Calculated elastic constant C11, effective electron mass, static permittivity and elastic constant C33 of crystals that contain magnesium

We list 8 crystals that contain magnesium in the table below. Each row shows the elastic constant C11, effective electron mass, static permittivity and elastic constant C33 of one crystal. These values were computed with PBEsol in VASP.

| crystal | C11 (GPa) | electron mass (mₑ) | static relative permittivity | C33 (GPa) |
|---|---|---|---|---|
| CaMg2AsP (P3m1) | 114 | 0.381 | 15.26 | 93.4 |
| Ca2MgO3 (P-3m1) | 226 | 0.657 | 14.46 | 252.8 |
| MgTiN2 (I-42d) | 205 | 0.826 | 12.92 | 184.4 |
| MgZnGeSnO6 (R3) | 322 | 0.249 | 12.76 | 242.9 |
| MgZn2CdS4 (P3m1) | 98 | 0.177 | 8.59 | 120.5 |
| MgCd2S3 (P3m1) | 90 | 0.162 | 8.52 | 94.3 |
| Mg4Te3Se (P-4m2) | 60 | 0.189 | 7.86 | 46.3 |
| Mg4CdS5 (I-4m2) | 90 | 0.245 | 7.15 | 69.7 |

CaMg2AsP has the highest static permittivity in the table, at 15.26. Mg4CdS5 has the lowest, at 7.15. Crystals with a higher elastic constant C11 mostly have a higher static permittivity as well. MgZnGeSnO6 and CaMg2AsP form an exception. MgZnGeSnO6 has the higher elastic constant C11 of the two, with 322 GPa against 114 GPa. Its static permittivity, however, is lower, with 12.76 against 15.26.